## Computed values of formation energies: crystals that contain tungsten

The table lists formation energies for 9 crystals that contain tungsten, calculated with PBEsol in VASP. The mean atomic mass follows directly from the formula of each crystal and is not a result of the calculations.

```
crystal	mean atomic mass (u)	formation energy (eV/atom)
Cr2WTeO12 (P4)	37.96	-1.4889
VWN2 (C2/c)	65.70	-0.8692
WPN3 (Amm2)	51.37	-0.4295
ZrRuWN3 (P-6)	69.69	-0.3588
PtWSi (Pnma)	135.67	-0.3432
ZnCdW2Se8 (P2)	98.10	-0.1798
Al3W (I4/mmm)	66.20	-0.1004
CrW2B2C (Amm2)	75.55	-0.0708
TiW (Cmmm)	115.85	-0.0281
```

Crystals with a higher formation energy tend to have a higher mean atomic mass. The tendency does not hold in every case. Compare CrW2B2C and PtWSi: the former has the higher formation energy (-0.0708 eV/atom against -0.3432 eV/atom), but its mean atomic mass is lower (75.55 u against 135.67 u). The highest formation energy in the table belongs to TiW (-0.0281 eV/atom), the lowest formation energy to Cr2WTeO12 (-1.4889 eV/atom).